## Computed maximum atomic spin moment and gap between filled and empty levels of selected point defects in crystals that contain bismuth

Below are the maximum atomic spin moment and gap between filled and empty levels of 10 point defects in crystals that contain bismuth. The values are results of PBE calculations carried out with Quantum ESPRESSO 7.5.

```
crystal,crystal structure,defect,max. spin moment of an atom (μB),gap between filled and empty levels (eV)
KBiF6,Ia-3,"Bi vacancy, cell of 31 atoms",0.79,0.000
BiFeO3,R3c,"Co-doped, cell of 30 atoms",3.55,0.000
AlFeBi2O6,R3,"Sn-doped, cell of 30 atoms",3.65,0.020
K2AgBi,Cmcm,25% Ge,0.19,0.116
ScFe2BiO6,R3,"Ni-doped, cell of 40 atoms",3.53,0.000
FeBiSO2,P4mm,"Bi-on-Fe antisite, cell of 30 atoms",3.41,0.113
K6BiSbS8,Cm,16.7% Sr,0.16,0.114
LiBiF6,R-3,"Li vacancy, cell of 31 atoms",0.10,0.000
MnBi2Te4,–,"Ge-doped, sheet, cell of 28 atoms",4.30,0.778
AlBi3O6,R3,"Sn-doped, cell of 30 atoms",0.07,0.383
```

With 4.30 μB, Ge-doped MnBi2Te4 has the largest maximum atomic spin moment in the table, while Sn-doped AlBi3O6 has the smallest, 0.07 μB. A clear trend of the gap between filled and empty levels with the maximum atomic spin moment is not found for these crystals.